Calculated values of formation energies for 15 crystals of space group P3m1 follow. Method: PBE+D3(BJ). Program: GPAW. Unlike the other columns, the mean atomic mass follows directly from the formula. The results do not establish that every crystal can be made. Some of them exist only on paper.

| crystal | formation energy (eV/atom) | mean atomic mass (u) |
|---|---|---|
| ZrWSe2S2 | -0.9756 | 82.85 |
| ScTaTe2S2 | -0.9683 | 90.87 |
| Ti2Mo2Se5S3 | -0.9351 | 64.89 |
| Nb2TeSe3 | -0.7566 | 91.72 |
| ReMo3Se3S5 | -0.7323 | 72.61 |
| TiWTeSe3 | -0.6498 | 99.37 |
| Ta2ReMoSe8 | -0.6000 | 106.32 |
| MoSnSe2S2 | -0.4085 | 72.79 |
| GaIn5Te2Se4 | -0.3973 | 101.24 |
| BiSb2S3 | -0.3352 | 91.45 |
| BiSb2Se3 | -0.2725 | 114.90 |
| Ga3SbP2 | -0.2319 | 65.48 |
| ScB3As2N6 | -0.1167 | 25.94 |
| BiAsPI | -0.0699 | 110.44 |
| Be2SbI | 0.0845 | 66.67 |

For Be2SbI the formation energy is 0.0845 eV/atom, the highest formation energy listed. For ZrWSe2S2 it is -0.9756 eV/atom, the lowest formation energy listed. Sorting by the mean atomic mass gives no recognizable order in the formation energy.